We calculated density and lattice parameter a for 10 crystals of the NiAs type that contain sulfur. The method was SevenNet-0, and the program was SevenNet 0.13.0.

| crystal | density (g/cm³) | a (Å) |
|---|---|---|
| CdS | 5.679 | 3.885 |
| SbS | 5.588 | 3.684 |
| NiS | 5.677 | 3.433 |
| ZrS | 5.710 | 3.427 |
| HfS | 10.255 | 3.364 |
| CoS | 6.041 | 3.342 |
| NbS | 6.540 | 3.306 |
| TiS | 4.450 | 3.273 |
| TaS | 11.454 | 3.250 |
| VS | 5.184 | 3.162 |

- CdS has the largest lattice parameter a in the table, at 3.885 Å. VS has the smallest, at 3.162 Å.
- The lattice parameter a and the density show no clear relation in this table.
- A similar lattice parameter a does not mean a similar density. HfS and CoS have 3.364 Å and 3.342 Å, but 10.255 g/cm³ and 6.041 g/cm³.
- In the series VS 3.162 Å, NbS 3.306 Å, TaS 3.250 Å, one element moves down a group. The lattice parameter a does not change in one direction throughout.